## Data set on point defects in crystals that contain barium: distance to the site's neighbours and change in volume per atom

In the table, 14 point defects in crystals that contain barium are listed together with their distance to the site's neighbours and change in volume per atom, obtained from r2SCAN+D3(BJ) calculations performed in the unnamed code.

```
crystal     crystal structure                      defect  mean distance to neighbours (Å)  change in volume (%)
Ba2MgGa7                P-4m2  Ag-doped, cell of 40 atoms                             2.65                -0.401
BaSi2                  P4_332  In-doped, cell of 24 atoms                             2.64                 2.516
Ba2ScTaO6              P4/mmm  Cl-doped, cell of 40 atoms                             2.42                 2.694
BaSrHfTiO6              F-43m  La-doped, cell of 40 atoms                             2.77                -0.523
BaSrTa2O6              P4/mmm   F-doped, cell of 40 atoms                             2.13                 0.601
ThBaBr6                  Pmma   Y-doped, cell of 32 atoms                             3.08                -0.490
BaMgAgGe2               I-4m2  In-doped, cell of 45 atoms                             2.81                 1.085
BaLaAlS4               P2_1/m  Sn-doped, cell of 28 atoms                             2.48                 2.496
BaTe                CsCl type  As-doped, cell of 32 atoms                             3.56                -0.899
Ba2ZrTiO6               Fm-3m  Cl-doped, cell of 40 atoms                             2.35                 3.236
BaHfN2                 P4/nmm   P-doped, cell of 32 atoms                             2.41                 3.390
BaAu2SnS4              C222_1  Bi-doped, cell of 32 atoms                             2.66                 0.336
BaTiO3                   Amm2  Sn-doped, cell of 40 atoms                             2.07                 0.967
BaO                 NiAs type  Rb-doped, cell of 36 atoms                             2.90                 0.313
```

In general, the distance to the site's neighbours is smaller where the change in volume per atom is larger. This does not hold for In-doped BaSi2 compared with F-doped BaSrTa2O6. With a larger change in volume per atom, 2.516 % versus 0.601 %, In-doped BaSi2 nonetheless has a larger distance to the site's neighbours, 2.64 Å versus 2.13 Å. A further exception is found for Cl-doped Ba2ScTaO6 and Sn-doped BaTiO3: Cl-doped Ba2ScTaO6 has the larger change in volume per atom (2.694 % against 0.967 %), yet its distance to the site's neighbours is larger than that of Sn-doped BaTiO3 (2.42 Å against 2.07 Å). The mean distance to the site's neighbours is 2.44 Å among the 6 crystals that contain oxygen and 2.79 Å among those that do not.